**Maximum atomic spin moment and volume per atom for a set of crystals of four elements**

This table holds calculated values for 16 crystals of four elements. It gives their maximum atomic spin moment and volume per atom. PBE+U in VASP was used.

```
crystal,structure,max. spin moment of an atom (μB),volume per atom (Å³)
Li3MnB3O7,P-1,4.6,10.2
Mg6CrNi3O12,R32,2.9,10.4
Li4Fe3BiO8,R-3m,4.2,10.5
BaMn6CoO12,R-3,4.0,10.8
Na4VCr3O8,C2/m,2.9,10.8
Y2Mn3Ag2O10,I4/mmm,3.2,11.7
Sr4TiV3O12,C2/m,1.0,12.1
Ca3VRhO6,R-3c,1.9,12.2
FePtSn2O6,Cmmm,3.8,12.7
Li2ZnFeF7,Ima2,4.4,12.7
LiFeCuF4,P4_122,3.8,13.2
Ni3PbTeO8,Fdd2,1.8,13.6
Na6CrCuF12,R-3,2.9,13.9
SrEu3Ta4O14,Immm,6.7,14.1
Cs2VFeF8,P2/c,4.4,17.5
Cs4MnPd3F12,R-3m,4.5,18.6
```

The maximum atomic spin moment is largest for SrEu3Ta4O14 (6.7 μB) and smallest for Sr4TiV3O12 (1.0 μB). In this table, the maximum atomic spin moment does not follow the volume per atom in any clear way.

Na6CrCuF12 and SrEu3Ta4O14 have nearly the same volume per atom, 13.9 Å³ and 14.1 Å³. Their maximum atomic spin moment differs clearly: 2.9 μB against 6.7 μB. Mean maximum atomic spin moment of the 4 crystals that contain vanadium: 2.5 μB. Mean maximum atomic spin moment of the others: 3.9 μB.